# Calculated density of states near the Fermi level and Fermi velocity for crystals that contain platinum

The table below covers 11 crystals that contain platinum. The density of states near the Fermi level and Fermi velocity in it were calculated with LAK, using VASP 6.6.1. Just so it's clear, the relaxation of the structures was done earlier, with r2SCAN.

```
crystal   structure  DOS within 0.2 eV of the Fermi level (states/eV per atom)  mean Fermi velocity (×10⁵ m/s)
FeNiPt2        P3m1                                                       0.96                           3.519
TiAlPt2      P4/mmm                                                       0.72                           3.650
CoNiPt2        P3m1                                                       0.84                           4.031
LuTaZnPt       P4mm                                                       0.61                           4.124
ZrTaZnPt       P4mm                                                       0.80                           4.327
TaPtIrW        Pmm2                                                       0.62                           4.327
NiPt2Rh        P3m1                                                       0.75                           4.531
PdPtSbI        P3m1                                                       0.42                           4.621
Al3Pt          R-3m                                                       0.25                           7.886
PtPb      NiAs type                                                       0.46                           8.602
PtBi      NiAs type                                                       0.43                           9.742
```

Among these crystals, FeNiPt2 has the highest density of states near the Fermi level, 0.96 states/eV per atom, while Al3Pt has the lowest, 0.25 states/eV per atom. A crystal with a higher Fermi velocity here usually has a lower density of states near the Fermi level, though it isn't a strict rule. Not every crystal fits, though. NiPt2Rh has a Fermi velocity of 4.531 ×10⁵ m/s against 4.124 ×10⁵ m/s for LuTaZnPt, but its density of states near the Fermi level, at 0.75 states/eV per atom, is higher than the 0.61 states/eV per atom of LuTaZnPt.